### Shear modulus, elastic constant C13 and elastic constant C12 of crystals that contain phosphorus

Below, the shear modulus, elastic constant C13 and elastic constant C12 of 16 crystals that contain phosphorus are shown. These values were obtained from MACE-MPA-0 calculations in MACE 0.3.16.

| crystal | structure | shear modulus (GPa) | C13 (GPa) | C12 (GPa) |
|---|---|---|---|---|
| In3As2P | P3m1 | 22.88 | 35.80 | 42 |
| Ga5As4P | I-4m2 | 36.56 | 52.64 | 30 |
| CdFe4P4S | I4/mmm | 14.99 | 59.47 | 9 |
| AlGaPN | R3m | 42.84 | 49.77 | 59 |
| In5SbP4 | I-4 | 25.32 | 51.08 | 44 |
| Al5Sb2P3 | R3m | 31.97 | 49.49 | 52 |
| CrCoAsP | P3m1 | 54.82 | 111.49 | 78 |
| Ti2Ru2AsP | P-6 | 84.82 | 149.59 | 134 |
| GaIn2Bi2P | I-4m2 | 14.75 | 38.87 | 28 |
| Ta6As5P | P-62m | 118.49 | 154.62 | 148 |
| Al2In5As5P2 | R3m | 24.88 | 36.60 | 44 |
| CrFeP2 | P-3m1 | 60.73 | 156.52 | 118 |
| In5AsP3N | R3m | 26.67 | 43.87 | 50 |
| In8Sb3As3P2 | P3m1 | 19.62 | 29.33 | 39 |
| Ga2B2Sb3P | R3m | 30.36 | 53.81 | 41 |
| AuPO2 | R-3m | 25.74 | 87.75 | 63 |

- At the top of the range in shear modulus stands Ta6As5P, with 118.49 GPa. At the bottom stands GaIn2Bi2P, with 14.75 GPa.
- Crystals with a higher elastic constant C12 mostly have a higher shear modulus as well. This is a tendency, not a strict rule.
- In5SbP4 is an exception. Its elastic constant C12 is higher than that of Ga5As4P (44 GPa against 30 GPa). Yet its shear modulus, 25.32 GPa, is lower than that of Ga5As4P, 36.56 GPa.